Using HSE06 in VASP, the band gaps were calculated for 14 crystals with the wurtzite structure, and these values make up the table below. Before these calculations, the structures of the crystals had been relaxed with a different method, r2SCAN. The mean atomic mass in the table is not a result of the calculations, since it follows directly from the chemical formula.

| crystal | band gap (eV) | mean atomic mass (u) |
|---|---|---|
| HgTe | 0.000 | 164 |
| HgSe | 0.000 | 140 |
| PtS | 0.000 | 114 |
| CdSe | 1.573 | 96 |
| LaN | 2.201 | 76 |
| InP | 1.452 | 73 |
| CdS | 2.216 | 72 |
| SnC | 1.784 | 65 |
| PdO | 0.000 | 61 |
| MgSe | 3.640 | 52 |
| ZnS | 3.456 | 49 |
| BeSe | 4.159 | 44 |
| SiC | 3.189 | 20 |
| BN | 6.549 | 12 |

There is a tendency in the table for a higher mean atomic mass to go together with a smaller band gap, even if not every crystal fits it. LaN does not follow this trend, however: its mean atomic mass is higher than that of PdO (76 u against 61 u), yet its band gap, 2.201 eV, is larger than the 0.000 eV of PdO.